We calculated lattice parameter a and density for 7 crystals of space group Fd-3m that contain nitrogen. The method was MACE-MPA-0+D3(BJ) and the program was MACE. The results are collected in the table below. The mean atomic mass is not a calculated result. It follows directly from the formula of each crystal.

```
crystal	a (Å)	mean atomic mass (u)	density (g/cm³)
Sn3N4	8.994	58.9	7.525
Hf3N4	8.970	84.5	10.888
Si3N4	7.765	20.0	3.981
ScInN2	9.122	46.9	6.572
Zr3N4	9.112	47.1	5.790
La2AsN	11.350	91.7	6.665
Ge3N4	8.261	39.1	6.455
```

For the density, the two ends of the range are Hf3N4 and Si3N4. Hf3N4 sits at the top with 10.888 g/cm³, and Si3N4 sits at the bottom with 3.981 g/cm³. Compare the columns for density and mean atomic mass. Where the density is higher, the mean atomic mass is mostly higher too. Sn3N4 and La2AsN go against this tendency. Sn3N4 has the higher density of the two (7.525 g/cm³ and 6.665 g/cm³), but its mean atomic mass of 58.9 u is lower than that of La2AsN, which is 91.7 u. The heavier atoms of La2AsN would, on their own, raise its density. Its volume per atom, however, is 22.8 Å³, while that of Sn3N4 is 13.0 Å³. Density is mass divided by volume, so the larger volume makes La2AsN the less dense of the two.